# Mean nearest-neighbour distance and surface energy of films with (001) faces that contain iron

All mean nearest-neighbour distance and surface energy values in the following table come from PET-OMat-S calculations in UPET. The table covers 11 films with (001) faces that contain iron.

| crystal | crystal structure | film | mean nearest-neighbour distance (Å) | surface energy (J/m²) |
|---|---|---|---|---|
| Sr2FeO4(001) | I4/mmm | 12.4 Å | 2.12 | 0.52 |
| Sr2FeO3(001) | Immm | 12.4 Å | 2.19 | 0.58 |
| FeP4(001) | C2/c | 13.7 Å | 2.19 | 0.77 |
| FeAsS(001) | P2_1/c | 8.0 Å | 2.20 | 0.97 |
| FeGe(001) | P2_13 | 7.0 Å | 2.39 | 1.22 |
| FeNi(001) | Pmma | 17.2 Å | 2.47 | 2.06 |
| Fe2CoNi(001) | Cmcm | 6.2 Å | 2.43 | 2.10 |
| FeSi(001) | P2_13 | 15.6 Å | 2.29 | 2.22 |
| MnFe2(001) | Fmmm | 18.1 Å | 2.43 | 2.49 |
| Fe2Co(001) | Fmmm | 12.1 Å | 2.43 | 2.53 |
| FeMo2(001) | Fmmm | 19.3 Å | 2.59 | 2.88 |

No crystal in the table has a mean nearest-neighbour distance above that of FeMo2(001) (2.59 Å) or below that of Sr2FeO4(001) (2.12 Å). As a rule, where the mean nearest-neighbour distance is larger, the surface energy is higher too. Compare FeNi(001) with FeSi(001): with mean nearest-neighbour distance values of 2.47 Å and 2.29 Å, the mean nearest-neighbour distance of FeNi(001) is larger. Its surface energy, however, is lower, at 2.06 J/m² against 2.22 J/m².